**A table of volume per atom and density for crystals that contain titanium**

For 7 crystals that contain titanium, the volume per atom and density given below were calculated with SevenNet-l3i5 in SevenNet. The column of mean atomic mass is fixed by the composition and does not depend on the calculations.

| crystal | structure | volume per atom (Å³) | density (g/cm³) | mean atomic mass (u) |
|---|---|---|---|---|
| Zr2HfTiS8 | Amm2 | 23.85 | 3.860 | 55.44 |
| TiMoC2 | Pmm2 | 10.26 | 6.792 | 41.96 |
| BaSrTi2O6 | P4/mmm | 12.70 | 5.447 | 41.67 |
| Sr3Ti2O7 | I4/mmm | 13.27 | 4.909 | 39.22 |
| TiNbO4 | I-4m2 | 12.71 | 4.459 | 34.13 |
| TiAl3 | Imm2 | 16.27 | 3.287 | 32.20 |
| Ca2LiLaTi4O12 | I4/mmm | 11.79 | 4.293 | 30.47 |

Ordered by density, the crystals fall roughly into the reverse order of volume per atom. Compared with Ca2LiLaTi4O12, Sr3Ti2O7 has a higher density (4.909 g/cm³ against 4.293 g/cm³) but a larger volume per atom (13.27 Å³ against 11.79 Å³), contrary to the trend. Sr3Ti2O7 is denser than Ca2LiLaTi4O12 despite its larger volume per atom, because its atoms are heavier on average, with a mean atomic mass of 39.22 u against 30.47 u. Since density is mean atomic mass divided by volume per atom, this accounts for the difference. No crystal in the table exceeds Zr2HfTiS8 in volume per atom, at 23.85 Å³, and none falls below TiMoC2, at 10.26 Å³. A mean volume per atom of 12.62 Å³ is found for the 4 crystals that contain oxygen, compared with 16.79 Å³ for all others. These calculations say nothing about whether each crystal can be made. Some of them exist only on paper.